# Point defects in crystals that contain indium compared by maximum gap near the Fermi level and defect formation energy

The table below lists the maximum gap near the Fermi level and defect formation energy of 13 point defects in crystals that contain indium, all calculated with r2SCAN in VASP 6.6.1.

\begin{tabular}{lrrrr}
\hline
crystal & crystal structure & defect & max. gap near the Fermi level (eV) & defect formation energy (eV) \\
\hline
Al2GaInO6 & R3 & O vacancy (3-fold site), cell of 39 atoms & 2.7 & 6.143 \\
Sc3AlIn2N6 & P31m & Al-on-In antisite, cell of 36 atoms & 2.1 & -2.487 \\
ScInN2 & P2/m & In vacancy (site 2 of 2), cell of 23 atoms & 2.0 & 5.460 \\
AlGaIn2O6 & Cm & O vacancy (site 2 of 6), cell of 29 atoms & 2.0 & 4.090 \\
InAlN2 & I-42d & Al-on-In antisite, cell of 32 atoms & 2.0 & -2.531 \\
RbInS2 & I4/mcm & S vacancy, cell of 31 atoms & 1.8 & 2.795 \\
Y2Sc3InN6 & C2/m & In-on-Y antisite, cell of 24 atoms & 1.4 & 4.109 \\
AlGa4In3N8 & Pm & Al-on-Ga antisite (site 2 of 4), cell of 32 atoms & 1.2 & -1.778 \\
In5AgSe4S4 & P-42m & In vacancy (next to 4 S), cell of 27 atoms & 1.2 & 4.244 \\
Ga3InCu4O8 & P2/m & In-on-Ga antisite (site 2 of 3), cell of 32 atoms & 1.1 & 1.366 \\
Sc2GaIn2N5 & Cm & N interstitial, cell of 31 atoms & 0.8 & 2.928 \\
Ga2InP3 & P6\_3mc & In vacancy, cell of 35 atoms & 0.6 & 3.899 \\
AlIn6As6P & Cm & P interstitial, cell of 29 atoms & 0.5 & 2.225 \\
\hline
\end{tabular}

Of all the crystals in the table, the O vacancy in Al2GaInO6 has the largest maximum gap near the Fermi level at 2.7 eV, while the P interstitial in AlIn6As6P has the smallest maximum gap near the Fermi level at 0.5 eV. We looked for a connection between the defect formation energy and the maximum gap near the Fermi level in these data, but there is no clear one.

All defects here are neutral. Their energies refer to atoms exchanged with the pure elements.